The following table presents the density, formation energy and volume per atom of 9 crystals that contain chromium, as calculated with PBE using GPAW. Of the quantities listed, the mean atomic mass alone is taken from the formula and not from the calculations.

```
crystal,structure,density (g/cm³),formation energy (eV/atom),volume per atom (Å³),mean atomic mass (u)
Cr2AgBiO8,I-4,5.87,-1.4241,12.9,45.7
Ta2CrRuN4,P3m1,9.72,-0.3713,12.2,71.4
CrB4,Pnnm,4.30,-0.3069,7.4,19.0
HfCrC,Pnma,10.04,-0.3011,13.4,80.8
CsKCr4As4,C2/m,5.38,-0.1945,21.0,68.0
CrAl5CuW,P4/mmm,6.32,-0.1238,14.3,54.3
Nb2CrFe,P4/mmm,8.37,-0.0408,14.6,73.4
MnCrSb2,P-3m1,7.27,0.0396,20.0,87.6
CrMo2,P-3m1,9.10,0.4113,14.8,81.3
```

The volume per atom ranges from 7.4 Å³ for CrB4 to 21.0 Å³ for CsKCr4As4. Crystals with a higher formation energy generally have a larger volume per atom as well, although the relation is not strict. CrB4 and Cr2AgBiO8 do not follow the tendency. The formation energy is −0.3069 eV/atom for CrB4 and −1.4241 eV/atom for Cr2AgBiO8, so higher for CrB4, while the volume per atom of CrB4 (7.4 Å³) is smaller than that of Cr2AgBiO8 (12.9 Å³).

PBE usually gives volumes slightly larger than measured, and hence densities slightly too low.